Computed values of volume per atom and minimum direct gap for crystals of space group R3

The table lists the volume per atom and minimum direct gap of 10 crystals of space group R3, calculated with optB88-vdW in SIESTA.

```
crystal,volume per atom (Å³),minimum direct gap (eV)
Li2TaVO6,10.2,2.482
Zn2SiSnO6,10.3,1.729
LuAlGa2O6,10.8,2.905
Li2NbBiO6,12.2,1.147
MgZn5O6,12.3,1.343
Ti2AgSbO6,13.3,2.406
LuAlGa2S6,20.4,1.046
Zn6Se5S,23.4,1.310
LuAlGa2Se6,24.0,0.354
Cd6Se5S,29.0,0.624
```

With 29.0 Å³, Cd6Se5S has the largest volume per atom of all, while the volume per atom of Li2TaVO6, 10.2 Å³, is the smallest in the table. The minimum direct gap and the volume per atom mostly move in opposite directions: crystals with a larger minimum direct gap usually show a smaller volume per atom.

Ti2AgSbO6 and Li2NbBiO6 depart from this pattern. The minimum direct gap is larger for Ti2AgSbO6 (2.406 eV) than for Li2NbBiO6 (1.147 eV), yet the volume per atom of Ti2AgSbO6, at 13.3 Å³, is larger than the 12.2 Å³ found for Li2NbBiO6. Averaged over the 6 crystals that contain oxygen, the volume per atom is 11.5 Å³. Over the remaining crystals it is 24.2 Å³.